### Crystals of space group P3m1: formation energy and mean nearest-neighbour distance from calculation

The formation energy and mean nearest-neighbour distance shown for these 12 crystals of space group P3m1 are calculated values, obtained with PBEsol in GPAW 26.7.0. One column stands apart: the mean atomic mass follows from the composition, not from the calculations.

```
crystal	formation energy (eV/atom)	mean nearest-neighbour distance (Å)	mean atomic mass (u)
In3CuAu2Sn6	-0.0475	2.82	126.2
Cd2Hg2TeS3	-0.3473	2.56	106.2
Ge5Sn2Pb	0.1097	2.54	101.0
Hf3Al2W3C4	-0.4954	2.27	99.1
Ta2NbWP4	-0.9181	2.49	95.3
AlGa3Sb4	-0.1199	2.65	90.4
AuSbO2	-0.3564	2.12	87.7
Zr5Ge3PbC3	-0.0540	2.34	76.4
AlGa2SbAs2	-0.2503	2.49	73.0
La5AlO9	-3.1747	2.30	57.7
Si5Ge7	0.0349	2.40	54.1
Nb2Si4Ge3C3	0.2041	2.12	46.0
```

No clear link between mean nearest-neighbour distance and formation energy emerges from these rows. A mean formation energy of −1.0101 eV/atom for the 4 crystals that contain aluminium stands against −0.1718 eV/atom for all the others.

Whether every crystal here can actually be made is a question these calculations cannot answer, and some are known only on paper.